# Properties of crystals that contain sulfur: band gaps

Listed here are 15 crystals that contain sulfur with their band gaps. The values were calculated with LDA, using PySCF. The crystal structures had previously been relaxed with PBE+D3(BJ). Mean atomic masses are derived from the formulae, not from the calculations.

| crystal | mean atomic mass (u) | band gap (eV) |
|---|---|---|
| HfTeS (P-6m2) | 112.7 | 0.000 |
| Bi2SeS2 (Pm) | 112.2 | 0.338 |
| ReW3Se6S2 (P3m1) | 106.3 | 0.000 |
| HfPtSe2S2 (Pm) | 99.3 | 0.358 |
| HfSeS (P-6m2) | 96.5 | 0.000 |
| W3MoSe5S3 (P3m1) | 94.9 | 0.346 |
| Hf3TeS5 (R3) | 91.5 | 0.514 |
| Mo2TeSeS2 (P3m1) | 77.1 | 0.294 |
| SnSeS (R3m) | 76.6 | 0.000 |
| WSnS4 (Pmma) | 71.8 | 0.000 |
| GeSnSe2S2 (P2_1/m) | 68.9 | 0.274 |
| WMoS4 (Pmma) | 68.0 | 0.716 |
| TaMoS4 (P-6m2) | 67.5 | 0.000 |
| NbGaSe2S2 (Pm) | 64.1 | 0.000 |
| SiS2 (Ibam) | 30.7 | 2.333 |

Sorting the crystals by band gap leaves the mean atomic mass without any clear pattern.

It should be borne in mind that calculations of this sort cannot establish whether all of these crystals can be made. Some exist only on paper.